## Crystals that contain gold: density and bulk modulus

We calculated the density and bulk modulus of 19 crystals that contain gold with PBE, using the unnamed code. The results are given in the table. Volumes from PBE are usually slightly larger than measured ones. The densities are therefore slightly too low.

| crystal | density (g/cm³) | bulk modulus (GPa) |
|---|---|---|
| CsAu3PCl (P3m1) | 6.7 | 11 |
| LiAuTe (Fddd) | 6.8 | 23 |
| AuPS4 (I-4) | 4.1 | 23 |
| YAuSe2 (P3m1) | 6.6 | 31 |
| Na6AgAuO4 (Cmmm) | 3.8 | 38 |
| Na6CuAuO4 (Cmmm) | 3.6 | 39 |
| InAuSn2 (P-3m1) | 8.3 | 40 |
| Li2AuP (P6_3/mmc) | 6.5 | 61 |
| ScGaAu2S4 (P-3m1) | 6.0 | 65 |
| In4AuPt (R-3m) | 10.0 | 69 |
| Ga2Au (antifluorite) | 9.3 | 70 |
| AlGa3Au2 (Pn-3m) | 8.9 | 74 |
| Cu3Au5Sn8 (C2/m) | 10.0 | 75 |
| Lu3ScAu4Sn4 (P-43m) | 10.5 | 86 |
| LuSc3Au4Sn4 (P-43m) | 9.3 | 88 |
| AuHO (Fddd) | 10.2 | 104 |
| Sc2Nb2AgAu (Cm) | 8.3 | 110 |
| Ni2AuSn (Pm-3m) | 12.0 | 142 |
| Co2Au (I4/mmm) | 13.0 | 167 |

In general, a higher bulk modulus goes with a higher density, with some exceptions. Compare Na6CuAuO4 and CsAu3PCl. The bulk modulus is 39 GPa for Na6CuAuO4 and 11 GPa for CsAu3PCl. The density of Na6CuAuO4, 3.6 g/cm³, is nevertheless lower than that of CsAu3PCl, 6.7 g/cm³. The mean density is 5.8 g/cm³ over the 3 crystals that contain phosphorus and 8.5 g/cm³ over the remaining ones.